Crystals of four elements: effective hole mass, mean nearest-neighbour distance and minimum direct gap

Below are 9 crystals of four elements. For each, the table gives effective hole mass, mean nearest-neighbour distance and minimum direct gap as calculated with PBE+U in SIESTA.

\begin{tabular}{lrrrr}
\hline
crystal & structure & hole mass (mₑ) & mean nearest-neighbour distance (Å) & minimum direct gap (eV) \\
\hline
BaTi2SnO6 & Fm-3m & 0.877 & 2.1735 & 2.11 \\
HfTiPb2O6 & R3m & 0.582 & 2.1285 & 2.72 \\
Ti2SnPb3O9 & Cmm2 & 0.616 & 2.0798 & 2.13 \\
ZrTiPb2O6 & P4mm & 0.564 & 2.0762 & 2.79 \\
VCdBiO6 & P-1 & 1.447 & 1.9375 & 0.45 \\
Cs2BaV4O12 & P4/mmm & 2.778 & 1.9308 & 2.86 \\
NaInW2O8 & P2 & 2.677 & 1.9202 & 2.77 \\
Cs2SrV4O12 & P4/mmm & 2.718 & 1.9183 & 2.74 \\
ZrGe2S2O4 & P1 & 1.797 & 1.9109 & 2.10 \\
\hline
\end{tabular}

There is no clear link between minimum direct gap and effective hole mass here. Minimum direct gap ranges from 0.45 eV for VCdBiO6 to 2.86 eV for Cs2BaV4O12. The minimum direct gap is almost equal for HfTiPb2O6 (2.72 eV) and NaInW2O8 (2.77 eV). The effective hole mass is not: 0.582 mₑ against 2.677 mₑ.